Computed density of states near the Fermi level and mean nearest-neighbour distance for crystals of space group R-3m

Below are density of states near the Fermi level and mean nearest-neighbour distance of 6 crystals of space group R-3m. The values come from revTPSS calculations run in VASP.

| crystal | DOS within 0.2 eV of the Fermi level (states/eV per atom) | mean nearest-neighbour distance (Å) |
|---|---|---|
| Mo3Sb2 | 0.755 | 2.75 |
| ZrTaC2 | 0.284 | 2.26 |
| Al4CoNiRu2 | 0.202 | 2.51 |
| CdGeN2 | 0.173 | 1.88 |
| TaNb3N4 | 0.436 | 2.19 |
| CdSnAs2 | 0.554 | 2.82 |

The largest mean nearest-neighbour distance in the table belongs to CdSnAs2 (2.82 Å), the smallest to CdGeN2 (1.88 Å). Density of states near the Fermi level and mean nearest-neighbour distance tend to rise together: where density of states near the Fermi level is higher, mean nearest-neighbour distance is usually larger. An exception: TaNb3N4 has a higher density of states near the Fermi level than Al4CoNiRu2 (0.436 states/eV per atom, 0.202 states/eV per atom), while its mean nearest-neighbour distance of 2.19 Å is smaller than the 2.51 Å of Al4CoNiRu2.